The table lists the calculated shear modulus, mean nearest-neighbour distance, lattice parameter c and transverse speed of sound of 6 crystals of space group P4/mbm, obtained with PBE in the unnamed plane-wave code.

```
crystal   shear modulus (GPa)  mean nearest-neighbour distance (Å)  c (Å)  transverse speed of sound (km/s)
Ca3Mg2                    8.8                                3.342  4.314                             2.344
HfPbO3                   84.3                                2.216  4.198                             2.892
LiRh2Si2                 68.9                                2.506  2.760                             3.243
LiY2Si2                  47.7                                2.702  4.204                             3.571
SrHfO3                   96.8                                2.202  4.180                             3.609
ScAlO3                  119.8                                1.929  3.624                             5.383
```

In the table, the highest transverse speed of sound belongs to ScAlO3 (5.383 km/s) and the lowest transverse speed of sound to Ca3Mg2 (2.344 km/s). As a tendency, a higher shear modulus is found together with a higher transverse speed of sound. One exception is LiY2Si2, whose transverse speed of sound (3.571 km/s) is higher than that of HfPbO3 (2.892 km/s) while its shear modulus (47.7 GPa) is lower than that of HfPbO3 (84.3 GPa).